**Crystals that contain germanium and their minimum direct gaps**

We calculated the minimum direct gaps of 10 crystals that contain germanium with HSE03, using the unnamed code, and collected the results in the table. The structures used here come from an earlier relaxation with PBE, a different method. Mean atomic masses were taken from the formulas, not from the calculations.

```
crystal      structure  minimum direct gap (eV)  mean atomic mass (u)
SiGeO4            Cmmm                      4.4                 27.45
Zn4SiGeO8          I-4                      3.9                 35.02
Cs4TiGeCl12       R-3m                      3.4                 59.86
Mg2ZnGeO4          R3m                      3.0                 31.33
SrGeO3             R32                      2.8                 41.65
SiGeSn2O8         Cmm2                      2.7                 38.84
ZrGe3O8           P2/m                      2.7                 36.43
GeSn3O8           C2/m                      2.1                 46.40
Ge3PbO8           Cmmm                      1.4                 46.09
SiGe3               Cm                      0.9                 61.49
```

As a rule, the higher the mean atomic mass, the smaller the minimum direct gap, though not without exceptions. An exception is Cs4TiGeCl12: its mean atomic mass is higher than that of SiGeSn2O8 (59.86 u against 38.84 u), yet its minimum direct gap is larger (3.4 eV against 2.7 eV). The largest minimum direct gap in the table belongs to SiGeO4 (4.4 eV), the smallest to SiGe3 (0.9 eV).